On the minimum direct gap and effective electron mass of crystals that contain sulfur

r2SCAN+D3(BJ) calculations in GPAW give the minimum direct gap and effective electron mass shown below for 12 crystals that contain sulfur. Relaxation of the structures was done earlier with PBE+D3(BJ).

```
crystal             minimum direct gap (eV)  electron mass (mₑ)
LiS2ClO2 (Imm2)                        2.49                2.06
GaS (R3m)                              2.14                0.43
Al4Te2SeS (P3m1)                       1.71                0.60
Sn3SeS5 (P3m1)                         1.57                0.38
GaInS2 (Pm)                            1.42                0.23
HgPbS2 (R3m)                           1.42                0.24
Ga6In2Se5S3 (P3m1)                     1.20                0.17
Sn2Se3S (P-3m1)                        1.16                0.30
Ga4In4Se5S3 (P3m1)                     0.98                0.16
In2SeS (P-3m1)                         0.97                0.14
GaIn3Se3S (P3m1)                       0.80                0.12
InPTe2S2 (C2)                          0.61                0.40
```

Where the effective electron mass is larger, the minimum direct gap is usually larger too. This does not hold for InPTe2S2 and Ga6In2Se5S3. Although InPTe2S2 has the larger effective electron mass (0.40 mₑ against 0.17 mₑ), its minimum direct gap of 0.61 eV is smaller than the 1.20 eV of Ga6In2Se5S3. Whether every one of these crystals can be made is not shown by such calculations. Some exist only on paper.